Below are 14 crystals that contain lanthanum. For each one, the table gives mean nearest-neighbour distance, minimum optical phonon frequency, bulk modulus and transverse speed of sound. The values come from PET-OMAD-S calculations in UPET.

| crystal | mean nearest-neighbour distance (Å) | min. optical phonon at Γ (cm⁻¹) | bulk modulus (GPa) | transverse speed of sound (km/s) |
|---|---|---|---|---|
| LaSi (Pnma) | 2.80 | 81.51 | 66.2 | 2.39 |
| LaHg2 (P6/mmm) | 3.07 | 44.37 | 58.3 | 1.46 |
| LaPb3 (Cu3Au type) | 3.47 | 50.79 | 44.5 | 0.90 |
| La2WO6 (Ccce) | 2.06 | 33.67 | 35.5 | 1.80 |
| La2O3 (R-3c) | 2.37 | 99.29 | 69.1 | 2.04 |
| RbLaSe2 (R-3m) | 3.13 | 69.56 | 34.0 | 1.90 |
| BaLaSi4 (P2/m) | 2.63 | -47.91 | 67.5 | 2.15 |
| La2ZnNiS6 (R-3) | 2.41 | 53.78 | 75.8 | 2.02 |
| La2Pd3Pt3 (P-4m2) | 2.93 | 28.83 | 139.4 | 2.57 |
| La2ZnNiSe6 (R-3) | 2.55 | 52.37 | 67.2 | 1.65 |
| La2S3 (P-3m1) | 2.85 | 60.70 | 55.5 | 1.87 |
| La3SiI5 (P-1) | 2.99 | 14.94 | 11.6 | 1.01 |
| LaAgPb5 (P4/mmm) | 3.13 | 33.48 | 45.5 | 0.80 |
| LaInGe (P6_3/mmc) | 2.88 | -60.98 | 58.8 | 1.96 |

The bulk modulus ranges from 11.6 GPa for La3SiI5 to 139.4 GPa for La2Pd3Pt3. Compare transverse speed of sound and bulk modulus. In most cases, the crystal with the higher transverse speed of sound also has the higher bulk modulus. Compare RbLaSe2 with LaHg2. RbLaSe2 has the higher transverse speed of sound: 1.90 km/s against 1.46 km/s. Its bulk modulus is lower, though: 34.0 GPa against 58.3 GPa. In this table, imaginary phonon frequencies are written as negative numbers. If any are present, the structure is not stable in this form.